The table below lists the outward shift of the neighbours, defect formation energy and maximum shift of a host atom of 9 point defects in crystals that contain silver. All values were calculated with PBEsol in VASP 6.6.1.

```
crystal   crystal structure                                                                                   defect  mean outward shift of neighbours (Å)  defect formation energy (eV)  max. shift of a host atom (Å)
In2Ag9Au             P4/mmm                                                      Au-on-In antisite, cell of 24 atoms                                 -0.02                           0.0                           0.03
MgAg                   R-3m                                                      Ag-on-Mg antisite, cell of 32 atoms                                 -0.03                           0.0                           0.07
Na3In2Ag              Fd-3m                                                      In-on-Na antisite, cell of 24 atoms                                 -0.05                           0.1                           0.08
TaAgO3                 R-3c                                                             Ag vacancy, cell of 39 atoms                                  0.05                           0.4                           0.05
InAgAu         half-Heusler                                                             Ag vacancy, cell of 23 atoms                                 -0.05                           0.6                           0.05
AgAu3            Cu3Au type                                                             Au vacancy, cell of 31 atoms                                 -0.05                           0.7                           0.07
Al3Cu2Ag               P2/m                                                             Ag vacancy, cell of 35 atoms                                 -0.05                           0.7                           0.11
Ag2S                   Cmcm  S-on-Ag antisite (3-fold site), −1% biaxial strain in the (001) plane, cell of 24 atoms                                 -0.03                           1.3                           0.28
AgPd2Sn2               P3m1                        Sn-on-Pd antisite (next to 3 Ag, 3 Pd and 5 Sn), cell of 30 atoms                                  0.08                           2.4                           0.30
```

Averaged over the 3 crystals that contain indium, the defect formation energy is 0.2 eV. Over all the others, it is 0.9 eV. Crystals with a larger maximum shift of a host atom mostly have a higher defect formation energy as well. The trend is not followed by the Ag-on-Mg antisite in MgAg and the Ag vacancy in TaAgO3. The maximum shift of a host atom of the Ag-on-Mg antisite in MgAg is larger (0.07 Å, against 0.05 Å for the Ag vacancy in TaAgO3), while the defect formation energy of the Ag-on-Mg antisite in MgAg, at 0.0 eV, is lower than the 0.4 eV of the Ag vacancy in TaAgO3. A further exception shows up when we compare the In-on-Na antisite in Na3In2Ag with the Ag vacancy in InAgAu. Even though the In-on-Na antisite in Na3In2Ag has the larger maximum shift of a host atom of the two (0.08 Å versus 0.05 Å), the defect formation energy of the In-on-Na antisite in Na3In2Ag is lower, with 0.1 eV while the Ag vacancy in InAgAu reaches 0.6 eV. For these defect energies, the defects are neutral and the atoms are exchanged with the pure elements.